Here you will find 8 crystals that contain selenium together with their density and minimum optical phonon frequency. Every value comes from a PBE+D3 calculation run in CP2K.

| crystal | density (g/cm³) | min. optical phonon at Γ (cm⁻¹) |
|---|---|---|
| AsHSe3 (R-3) | 5.675 | -855.71 |
| Cd3Te2Se (P3m1) | 5.612 | 21.80 |
| GaInTeSe (R3m) | 5.297 | 55.15 |
| GaInSe2 (P6_3mc) | 5.144 | -61.26 |
| In2SeS (P-3m1) | 4.959 | 19.76 |
| GeSeS (P3m1) | 4.698 | 145.78 |
| Li2Se (antifluorite) | 3.018 | 299.20 |
| Al2SeS (R3m) | 2.927 | 76.55 |

Of all entries, AsHSe3 has the lowest minimum optical phonon frequency and Li2Se the highest, at -855.71 cm⁻¹ and 299.20 cm⁻¹ respectively. Crystals with a higher density tend to have a lower minimum optical phonon frequency, though not in every case. The trend does not hold for Cd3Te2Se and GaInSe2. Cd3Te2Se has a higher density than GaInSe2 (5.612 g/cm³ and 5.144 g/cm³). Its minimum optical phonon frequency of 21.80 cm⁻¹ is still higher than the -61.26 cm⁻¹ of GaInSe2. GaInTeSe and In2SeS also go against the tendency: GaInTeSe has the higher density of the two (5.297 g/cm³ against 4.959 g/cm³), yet its minimum optical phonon frequency is higher (55.15 cm⁻¹ against 19.76 cm⁻¹). AsHSe3 and Cd3Te2Se have nearly the same density (5.675 g/cm³ and 5.612 g/cm³), but their minimum optical phonon frequencies clearly differ: -855.71 cm⁻¹ against 21.80 cm⁻¹.

Negative values in this phonon table are how the workflow reports imaginary frequencies. If one appears, the structure is not stable in the form given here.